# Results: band gaps of crystals of space group I-42d

The values of band gaps shown here for 8 crystals of space group I-42d come from PBE calculations carried out in GPAW 26.7.0. Before these calculations, all structures had been relaxed using PBEsol. The mean atomic mass was worked out from the formula of each crystal, not from the calculations. Band gaps calculated with PBE are usually smaller than measured ones.

```
crystal,mean atomic mass (u),band gap (eV)
CdGeAs2,84,0.00
SiTe2,94,0.85
InAlN2,42,1.51
AlAgS2,50,1.93
SiSe2,62,2.38
SiS2,31,3.24
MgSiN2,20,3.50
SiO2,20,6.65
```

A higher mean atomic mass tends to go with a smaller band gap, although not in every case. One exception is SiSe2 against InAlN2: SiSe2 has the higher mean atomic mass (62 u against 42 u), yet its band gap is larger, at 2.38 eV compared with 1.51 eV.

Of the crystals in the table, 5 contain silicon. Their mean band gap is 3.32 eV, while that of the others is 1.15 eV. In this set, CdGeAs2 has the smallest band gap, at 0.00 eV, and SiO2 the largest band gap, at 6.65 eV.